## Electron affinity and ionisation energy of films that contain aluminium

For 9 films that contain aluminium we calculated the electron affinity and ionisation energy with PBEsol in PySCF 2.15.1, and the results are gathered in the table below. Before these calculations, all structures were relaxed with PBE.

| crystal | crystal structure | film | electron affinity (eV) | ionisation energy (eV) |
|---|---|---|---|---|
| Al3SbAs2(100) | I-4m2 | 4.2 Å | 3.673 | 5.1 |
| AlP(0001) | R-3m | 6.6 Å | 3.756 | 5.9 |
| InAlSb2(11-20) | R3m | 9.1 Å | 3.956 | 4.8 |
| Al5SbAs3P(010) | Imm2 | 8.2 Å | 4.208 | 4.9 |
| AlBSbAs(11-20) | R3m | 7.8 Å | 4.424 | 5.0 |
| Al2SbAs(11-20) | R3m | 10.6 Å | 4.424 | 4.9 |
| AlAs(110) | – | 10 Å, As at the surface | 4.461 | 5.2 |
| AlIn4Sb3As2(11-20) | R3m | 6.8 Å | 4.558 | 4.8 |
| Sc2AlN3(001) | – | 14 Å, Al at the surface | 5.219 | 5.4 |

Looking at the electron affinity, the values span from 3.673 eV for Al3SbAs2(100) to 5.219 eV for Sc2AlN3(001). No clear trend links the electron affinity to the ionisation energy in the data shown here.